# Computed extinction coefficient at 193 nm and median optical transition energy for crystals that contain oxygen

The table lists 12 crystals that contain oxygen with their extinction coefficient at 193 nm and median optical transition energy. All values come from PBEsol (shifted to the HSE06 gap) calculations run in VASP 6.6.1.

```
crystal                    extinction coefficient at 193 nm  median optical transition energy (eV)
LaLuO3 (Pnma)                                         0.001                                 10.751
LaLu4Y3O12 (Pm)                                       0.002                                 10.505
LaLu2YO6 (Pmn2_1)                                     0.012                                 10.487
LuYO3 (Pnma)                                          0.017                                 10.538
LaLuAl2O6 (P-3m1)                                     0.219                                 11.650
LaScAl2O6 (P-3m1)                                     0.515                                 10.626
LaGaO3 (cubic perovskite)                             0.819                                  9.556
LaAl2BiO6 (P-3m1)                                     0.981                                  9.157
Lu2NbVO8 (C2)                                         1.033                                  8.923
ZrMo2O8 (C2/m)                                        1.071                                  7.747
ZrWMoO8 (Cm)                                          1.152                                  7.989
ZrW2O8 (C2/m)                                         1.217                                  8.376
```

Now compare the extinction coefficient at 193 nm with the median optical transition energy. Crystals whose extinction coefficient at 193 nm is higher mostly have a lower median optical transition energy. This is a tendency, not a strict rule. Compare LaLuAl2O6 with LaLu4Y3O12. The extinction coefficient at 193 nm is 0.219 for LaLuAl2O6 and 0.002 for LaLu4Y3O12. The median optical transition energy is 11.650 eV for LaLuAl2O6 and 10.505 eV for LaLu4Y3O12. So here the trend breaks, since the median optical transition energy of LaLuAl2O6 is higher. Likewise for LaScAl2O6 compared with LaLu2YO6. The higher extinction coefficient at 193 nm belongs to LaScAl2O6, with 0.515 against 0.012. Its median optical transition energy should then follow the tendency. Instead it is higher, with 10.626 eV against 10.487 eV for LaLu2YO6. ZrW2O8 has the highest extinction coefficient at 193 nm here, 1.217. LaLuO3 has the lowest, 0.001.